I run SevenNet-l3i5 calculations in SevenNet for 8 crystals that contain zirconium, and the table shows the resulting bulk modulus and elastic constant C11.

| crystal | structure | bulk modulus (GPa) | C11 (GPa) |
|---|---|---|---|
| LiZr4CuS8 | F-43m | 74.46 | 94.6 |
| Zr3C | P6_322 | 86.78 | 134.4 |
| Zr3N4 | I-43d | 136.21 | 158.2 |
| CaSc2ZrO6 | R3 | 147.72 | 266.6 |
| BaSrZr2O6 | Fm-3m | 151.19 | 302.2 |
| ZrNbPb2O6 | P4/mmm | 152.13 | 226.4 |
| SrZrO3 | cubic perovskite | 154.12 | 316.8 |
| Zr2V2C3N | R-3m | 248.75 | 482.0 |

- As a rule, though not a strict one, a crystal with a higher elastic constant C11 also has a higher bulk modulus.
- Against this tendency, CaSc2ZrO6 has a higher elastic constant C11 than ZrNbPb2O6 (266.6 GPa against 226.4 GPa) and yet a lower bulk modulus (147.72 GPa against 152.13 GPa).
- Of all the crystals here, Zr2V2C3N comes out with the highest elastic constant C11 (482.0 GPa), while LiZr4CuS8 has the lowest (94.6 GPa).